### Calculated ionisation energy, electron affinity and band gap for films that contain oxygen

The table holds the ionisation energy, electron affinity and band gap of 10 films that contain oxygen. All values are my own calculations with PW91, run in SIESTA 5.4.2. Before these calculations I relaxed the structures with PBEsol.

| crystal | crystal structure | film | ionisation energy (eV) | electron affinity (eV) | band gap (eV) |
|---|---|---|---|---|---|
| Ta2O5(010) | Cmmm | 19.5 Å | 5.37 | 4.54 | 0.835 |
| Li2NbSbO6(010) | Amm2 | 13.3 Å | 7.58 | 6.05 | 1.537 |
| V2O5(010) | Pmmn | 5.8 Å | 6.43 | 4.84 | 1.588 |
| HfSnO4(100) | Cmmm | 6.8 Å | 7.66 | 5.89 | 1.771 |
| V2Zn2O7(110) | C2/m | 15.1 Å | 7.17 | 4.96 | 2.213 |
| Ba2LaTaO6(010) | C2/m | 9.1 Å | 4.84 | 2.50 | 2.344 |
| HfSO(001) | P2_13 | 5.7 Å | 5.74 | 3.11 | 2.626 |
| YNbO4(001) | P2/c | 10.5 Å | 7.07 | 3.64 | 3.439 |
| SrZrO3(100) | Pnma | 5.8 Å | 4.68 | 1.03 | 3.656 |
| Sc2O3(11-20) | R3m | 10.2 Å | 5.16 | 1.06 | 4.095 |

There is a tendency for the ionisation energy to be higher in crystals whose electron affinity is larger, but it does not hold for every pair. Ta2O5(010) does not fit this: its electron affinity is larger than that of HfSO(001) (4.54 eV against 3.11 eV), yet its ionisation energy is lower (5.37 eV against 5.74 eV).